## Computed band gap and formation energy for a set of crystals that contain oxygen

The following values of band gap and formation energy for 9 crystals that contain oxygen are calculated, not measured. The calculations used PBEsol as implemented in the unnamed plane-wave code.

```
crystal                band gap (eV)  formation energy (eV/atom)
CaPtO2 (R-3m)                    0.0                     −1.4405
Li6AsPO8 (Pm)                    4.7                     −2.2151
La2ZnSiO6 (R-3)                  4.2                     −2.9469
Ag8SO3 (F-43m)                   0.4                      0.0027
La2ScAlO6 (P2_1/c)               4.3                     −3.4898
Sr2NiTeO6 (I4/m)                 0.2                     −1.9035
BaSrHfPbO6 (P4_2/mmc)            1.8                     −2.5568
NaLaPb2O6 (P4/mmm)               0.0                     −1.5682
Ca3Nb2O8 (C2/m)                  4.0                     −2.9291
```

The formation energy is highest for Ag8SO3, at 0.0027 eV/atom, and lowest for La2ScAlO6, at −3.4898 eV/atom. On the whole, the band gap tends to be smaller where the formation energy is higher. Li6AsPO8 does not follow this pattern: its formation energy is higher than that of La2ZnSiO6 (−2.2151 eV/atom against −2.9469 eV/atom), yet its band gap is larger (4.7 eV against 4.2 eV).